Computed outward shift of the neighbours, defect formation energy and maximum shift of a host atom of point defects in crystals that contain platinum

The outward shift of the neighbours, defect formation energy and maximum shift of a host atom given here for 13 point defects in crystals that contain platinum were obtained by calculation, using PET-OMat-S as implemented in UPET.

```
crystal,crystal structure,defect,mean outward shift of neighbours (Å),defect formation energy (eV),max. shift of a host atom (Å)
PtSnTeSe2S,–,"Sn-on-Te antisite, sheet, cell of 36 atoms",0.087,0.8,0.288
VPt2Si3,Pmc2_1,"Pt-on-V antisite, cell of 24 atoms",0.032,0.7,0.230
PtSeS,–,"Pt-on-S antisite, sheet, cell of 36 atoms",0.016,2.1,0.040
InPt5Pb,P4/mmm,"In-on-Pt antisite (12-fold site), cell of 28 atoms",0.013,-0.1,0.117
PdPt3Si4,Pm,"Si vacancy (site 1 of 4), cell of 31 atoms",0.002,1.0,0.154
PdPtSi,P-62m,"Si vacancy (next to 6 Pd and 3 Pt), cell of 26 atoms",-0.001,2.5,0.161
Pt2Ru,Immm,"Ru vacancy, cell of 26 atoms",-0.021,0.9,0.077
Sc2MnPt9,P4/mmm,"Mn-on-Pt antisite (site 1 of 4), cell of 24 atoms",-0.026,0.0,0.049
Ni2PdPtSi4,Pm,"Ni-on-Pd antisite, cell of 32 atoms",-0.061,0.0,0.109
Al5Co2Cu2Pt,P4mm,"Co vacancy (site 2 of 2), cell of 39 atoms",-0.063,1.1,0.071
TiPtSi2,Pm,"Pt vacancy (next to 2 Pt, 6 Si and 2 Ti), cell of 31 atoms",-0.066,2.8,0.224
AuPt7,Fm-3m,"Au vacancy, cell of 31 atoms",-0.083,0.3,0.083
LaYPt4Si4,Cmmm,"Pt vacancy (site 1 of 2), cell of 29 atoms",-0.146,2.9,0.194
```

Of all crystals in the table, the Sn-on-Te antisite in PtSnTeSe2S has the largest maximum shift of a host atom (0.288 Å) and the Pt-on-S antisite in PtSeS the smallest (0.040 Å). There is no clear connection between the defect formation energy and the maximum shift of a host atom among these crystals. The 6 crystals that contain silicon have a mean maximum shift of a host atom of 0.179 Å, and the others one of 0.104 Å. All defects are treated as neutral. Their energies refer to atoms exchanged with the pure elements.